# Germanium-doped crystals that contain phosphorus: maximum gap near the Fermi level and change in volume per atom

This brief covers 10 germanium-doped crystals that contain phosphorus. For each, it gives maximum gap near the Fermi level and change in volume per atom. The values come from PBE calculations run in the unnamed code.

| crystal | crystal structure | defect | max. gap near the Fermi level (eV) | change in volume (%) |
|---|---|---|---|---|
| AlGaAsP | I2_12_12_1 | Ge-doped, cell of 32 atoms | 1.04 | 0.3 |
| Al2GaP3 | Cm | Ge-doped, cell of 24 atoms | 0.88 | 0.5 |
| Al6GaAs2P5 | R3m | Ge-doped, cell of 42 atoms | 0.81 | 0.2 |
| OsAsP | Pmn2_1 | Ge-doped, cell of 24 atoms | 0.59 | 0.3 |
| Al4SbAs2P | P-42m | Ge-doped, cell of 32 atoms | 0.51 | 1.0 |
| Al4SbAsP2 | Pm | Ge-doped, cell of 32 atoms | 0.50 | 0.0 |
| Ga3As2P | Cm | Ge-doped, cell of 36 atoms | 0.47 | 0.8 |
| Ga2AsP | C2 | Ge-doped, cell of 36 atoms | 0.45 | 0.8 |
| NaSnP | Cmc2_1 | Ge-doped, +1% biaxial strain in the (10-10) plane, cell of 24 atoms | 0.40 | 0.8 |
| InP | wurtzite | Ge-doped, cell of 36 atoms | 0.23 | -0.4 |

In this set, the change in volume per atom does not follow the maximum gap near the Fermi level in any clear way. No crystal here exceeds Ge-doped AlGaAsP in maximum gap near the Fermi level, at 1.04 eV. None falls below Ge-doped InP, at 0.23 eV.